For 7 crystals that contain iron I have computed the formation energy and net spin moment per atom with PBE, using CP2K. The results are collected in the table below. I have included the mean atomic mass for reference. It is taken from the formula, not computed.

```
crystal      structure  formation energy (eV/atom)  net moment per atom (μB)  mean atomic mass (u)
FePd              R-3m                       −0.01                       1.6                    81
FeCoSi2           P2_1                       −0.47                       0.3                    43
ZrFe3Mo3Ge6       Cmm2                       −0.16                       0.6                    76
FeNi6Pt          Fm-3m                       −0.08                       0.9                    75
Fe2PdPt           C2/m                       −0.09                       1.6                   103
LaSc2FeO6           R3                       −2.86                       0.5                    38
BiFeO3             R3m                       −1.11                       0.0                    63
```

There is a tendency, though not a strict one, for the net spin moment per atom to increase with the formation energy. I note an exception in FeCoSi2 and LaSc2FeO6. Although FeCoSi2 has a higher formation energy (−0.47 eV/atom) than LaSc2FeO6 (−2.86 eV/atom), its net spin moment per atom of 0.3 μB is smaller than the 0.5 μB found for LaSc2FeO6.